## The density and volume per atom of crystals of space group I-4m2

Here are 7 crystals of space group I-4m2 with their density and volume per atom. Every value comes from a PBE calculation run in the unnamed plane-wave code. Measured volumes are usually slightly smaller than those from PBE, so the densities from PBE are usually slightly too low.

| crystal | density (g/cm³) | volume per atom (Å³) |
|---|---|---|
| Al2BN3 | 3.3 | 8.99 |
| Al2BP3 | 2.5 | 17.62 |
| Al2BAs3 | 4.0 | 20.13 |
| GaP | 4.0 | 20.85 |
| Mg2ZnS3 | 2.6 | 22.10 |
| AgCl | 4.3 | 27.80 |
| Cd3Se2S | 5.1 | 28.44 |

A higher density mostly comes with a larger volume per atom. Not every crystal fits. Al2BAs3 has a density of 4.0 g/cm³ and Mg2ZnS3 one of 2.6 g/cm³, so the density of Al2BAs3 is higher. Yet the volume per atom of Al2BAs3 is smaller: 20.13 Å³ against 22.10 Å³. It helps to keep one relation in mind: density is mean atomic mass divided by volume per atom. Mass in u over volume in Å³, times 1.6605, gives g/cm³.